Calculated distance to the site's neighbours and change in volume per atom of scandium-doped crystals

Listed below are 15 scandium-doped crystals together with their distance to the site's neighbours and change in volume per atom. Each value is the result of a PBE calculation performed in VASP 6.6.1.

\begin{tabular}{lrrrr}
\hline
crystal & crystal structure & defect & mean distance to neighbours (Å) & change in volume (\%) \\
\hline
HfSiO4 & I4\_1/amd & Sc-doped, cell of 36 atoms & 2.238 & 0.397 \\
CdSnSb2 & R3m & Sc-doped, cell of 28 atoms & 2.907 & -0.485 \\
TiGeO4 & Cmmm & Sc-doped, cell of 24 atoms & 2.079 & 2.315 \\
HfZn2O4 & spinel & Sc-doped, cell of 28 atoms & 2.011 & -0.445 \\
Sr3Ti2NbO9 & P4/mmm & Sc-doped, cell of 30 atoms & 2.750 & -1.241 \\
SrTi2PbO6 & P4mm & Sc-doped, cell of 40 atoms & 2.703 & 3.289 \\
HfNb3Al2C2 & P3m1 & Sc-doped, cell of 32 atoms & 2.258 & 0.647 \\
AlIn3N4 & R3m & Sc-doped, cell of 32 atoms & 2.094 & -0.623 \\
Sr2Hf7O16 & R-3 & Sc-doped, cell of 25 atoms & 2.138 & 0.492 \\
HfTaNbC3 & P-3m1 & Sc-doped, cell of 36 atoms & 2.314 & -0.052 \\
AlAgO2 & R-3m & Sc-doped, cell of 28 atoms & 2.099 & 3.250 \\
TiSi2 & Cmcm & Sc-doped, cell of 30 atoms & 2.719 & 1.484 \\
CaY2Se4 & spinel & Sc-doped, cell of 28 atoms & 2.760 & -1.401 \\
TiSi & Cmmm & Sc-doped, cell of 32 atoms & 2.825 & 1.199 \\
CaZrPt6 & P4/mmm & Sc-doped, cell of 32 atoms & 2.840 & -0.354 \\
\hline
\end{tabular}

For the crystals listed, the distance to the site's neighbours gives no reliable indication of the change in volume per atom. Averaged over the 5 crystals that contain hafnium, the distance to the site's neighbours is 2.192 Å. For the others, the average is 2.578 Å.